## Data set of crystals of space group Pm with lattice parameter a and Poisson's ratio

Each row holds one of 9 crystals of space group Pm, together with its lattice parameter a and Poisson's ratio. The values come from PBE+D3(BJ) calculations run in VASP 6.6.1.

| crystal | a (Å) | Poisson's ratio |
|---|---|---|
| In4Te2SeS | 7.15 | 0.2807 |
| Al4Te2SeS | 6.64 | 0.2626 |
| GaIn3Se4 | 6.88 | 0.2602 |
| GaIn3S4 | 6.60 | 0.2551 |
| GaIn3Te4 | 7.39 | 0.2511 |
| ZrTiS6 | 5.00 | 0.2502 |
| ZnSn5O6 | 6.05 | 0.2484 |
| Al4Se3S | 6.38 | 0.2476 |
| WMoSe2S2 | 5.56 | 0.1993 |

- At the top end of the Poisson's ratio range stands In4Te2SeS with 0.2807. The bottom end is WMoSe2S2 with 0.1993.
- Sorting by Poisson's ratio brings out a trend: the lattice parameter a is mostly larger where the Poisson's ratio is higher, even if not in every case.
- Against this tendency, Al4Te2SeS has a higher Poisson's ratio than GaIn3Te4 (0.2626 against 0.2511) but a smaller lattice parameter a (6.64 Å against 7.39 Å).
- A close match in Poisson's ratio does not mean a close match in lattice parameter a. ZrTiS6 has 0.2502 and Al4Se3S 0.2476, yet the lattice parameter a is 5.00 Å for the one and 6.38 Å for the other.
- A mean Poisson's ratio of 0.2648 is found for the 3 crystals that contain tellurium, and one of 0.2435 for all others.
- A single element is replaced by the next heavier one from the same group in this series, but the Poisson's ratio neither rises nor falls throughout: GaIn3S4 0.2551, GaIn3Se4 0.2602, GaIn3Te4 0.2511.